The table collects PBE results from VASP for the density and volume per atom of 11 crystals that contain tin. Only the mean atomic mass derives from the formula itself, not from the calculations. Calculations with PBE usually overestimate volumes slightly, which makes the densities slightly too low.

| crystal | density (g/cm³) | volume per atom (Å³) | mean atomic mass (u) |
|---|---|---|---|
| MgV2SnO8 (Amm2) | 4.13 | 12.50 | 31.1 |
| ZrSi4SnC4 (Imm2) | 4.62 | 13.31 | 37.0 |
| MgIn2SnO6 (P-6m2) | 5.92 | 13.13 | 46.9 |
| Si3Ge2Sn2C3 (P3m1) | 4.87 | 17.16 | 50.3 |
| KSrSnBiO6 (F-43m) | 6.24 | 14.65 | 55.0 |
| Sr2HfSnO6 (P4/mmm) | 6.72 | 14.04 | 56.8 |
| ZnSnP2 (I-42d) | 4.39 | 23.24 | 61.5 |
| CdSnO2 (Cm) | 5.68 | 19.25 | 65.8 |
| TiGeSn2Se8 (P-4) | 4.26 | 32.14 | 82.5 |
| Sn2SbI (P4/mmm) | 5.99 | 33.70 | 121.5 |
| Ir5Sn7 (I4mm) | 12.09 | 20.51 | 149.3 |

The largest volume per atom belongs to Sn2SbI, with 33.70 Å³. At the other end, the volume per atom of MgV2SnO8 is smallest, with 12.50 Å³. A larger volume per atom largely goes together with a higher mean atomic mass, though not for every pair of crystals. The tendency does not hold for Si3Ge2Sn2C3 and Sr2HfSnO6. With a volume per atom of 17.16 Å³, Si3Ge2Sn2C3 exceeds Sr2HfSnO6 (14.04 Å³) in this respect, but its mean atomic mass of 50.3 u is lower than that of Sr2HfSnO6, which is 56.8 u.